Below are 13 single layers that contain sulfur with their mean nearest-neighbour distance and minimum direct gap. All values were calculated with PBE using VASP 6.6.1.

<table>
<tr><th>crystal</th><th>mean nearest-neighbour distance (Å)</th><th>minimum direct gap (eV)</th></tr>
<tr><td>ScSnSbS4</td><td>2.6953</td><td>1.09</td></tr>
<tr><td>In4TeSeS2</td><td>2.6146</td><td>1.32</td></tr>
<tr><td>HfW2Se3S3</td><td>2.4981</td><td>0.52</td></tr>
<tr><td>ZrW2Se3S3</td><td>2.4975</td><td>0.51</td></tr>
<tr><td>W3Se5S</td><td>2.4908</td><td>1.59</td></tr>
<tr><td>PtSn3S8</td><td>2.4870</td><td>1.66</td></tr>
<tr><td>W2SnSeS5</td><td>2.4561</td><td>0.45</td></tr>
<tr><td>Zr2Se3S3</td><td>2.4523</td><td>0.74</td></tr>
<tr><td>ZnSnS2</td><td>2.4470</td><td>1.91</td></tr>
<tr><td>W2MoSeS5</td><td>2.4274</td><td>1.70</td></tr>
<tr><td>Ga4TeSeS2</td><td>2.4253</td><td>1.42</td></tr>
<tr><td>TiW2SeS5</td><td>2.4241</td><td>0.34</td></tr>
<tr><td>Al4TeSeS2</td><td>2.3959</td><td>1.53</td></tr>
</table>

No clear link between the mean nearest-neighbour distance and the minimum direct gap appears in these data. Splitting the table, the 10 crystals that contain selenium give a mean minimum direct gap of 1.01 eV, and the rest give 1.55 eV.